### Crystals of space group I-4m2: mean nearest-neighbour distance, band gap and density

What follows is a table of 10 crystals of space group I-4m2 together with their mean nearest-neighbour distance, band gap and density. The values are not measured but calculated, using WC as implemented in GPAW 26.7.0. Of the quantities in the table, only the mean atomic mass is not a calculated result, being given by the formula of each crystal.

| crystal | mean nearest-neighbour distance (Å) | mean atomic mass (u) | band gap (eV) | density (g/cm³) |
|---|---|---|---|---|
| CeGa3Pt | 2.63 | 108.9 | 0.0 | 9.735 |
| YGa3Pt | 2.60 | 98.6 | 0.0 | 9.105 |
| Cd2HgTe2Se | 2.73 | 126.6 | 0.0 | 6.547 |
| Zn2HgTe2Se | 2.59 | 110.9 | 0.2 | 6.586 |
| AlIn2Sb2P | 2.62 | 88.5 | 0.2 | 5.010 |
| AlGa2Sb3 | 2.65 | 88.6 | 0.4 | 5.117 |
| AlGa2As3 | 2.46 | 65.2 | 0.8 | 4.708 |
| ZnCd2SeS2 | 2.45 | 72.2 | 0.9 | 5.051 |
| Al3AsP2 | 2.39 | 36.3 | 1.4 | 2.834 |
| LuTaO4 | 2.01 | 70.0 | 2.5 | 8.177 |

Comparing the mean nearest-neighbour distance with the band gap, one finds that a larger mean nearest-neighbour distance goes with a smaller band gap in most of the table. A departure from this tendency is seen for AlGa2Sb3 and YGa3Pt. Of the two, AlGa2Sb3 has the larger mean nearest-neighbour distance, 2.65 Å compared with 2.60 Å, whereas its band gap, 0.4 eV, is larger than the 0.0 eV of YGa3Pt. The mean nearest-neighbour distances range from 2.01 Å for LuTaO4 up to 2.73 Å for Cd2HgTe2Se.